### Crystals that contain oxygen: band gaps

In this section we look at 10 crystals that contain oxygen, whose band gaps were calculated with PBEsol in CP2K and are given in the table below. All crystal structures had first been relaxed with HSE06, and the calculations were then carried out on those structures. Unlike the other columns, the mean atomic mass is not calculated but simply read off from the formula. With PBEsol, the calculated band gaps are usually smaller than those obtained in measurements.

```
crystal      structure  mean atomic mass (u)  band gap (eV)
LuScB2O6           R-3                 33.75           4.40
HfO2            P2_1/c                 70.16           4.00
LuGaO3            R-3c                 58.54           3.72
LaLuGa2O6          R32                 54.93           3.60
LaGaO3            R-3c                 51.33           3.52
TeO2        P2_12_12_1                 53.20           2.98
Nb6PbO16          Amm2                 44.37           1.65
LaGa2Ag3O6        C2/m                 58.16           0.91
Cd2SnO4           Pbam                 58.22           0.43
Sr2ScRuO6        Fm-3m                 41.73           0.00
```

In this table, the mean atomic mass and the band gap show no clear relation to each other. The 3 crystals that contain lutetium have a mean band gap of 3.91 eV, while the remaining ones average 1.93 eV.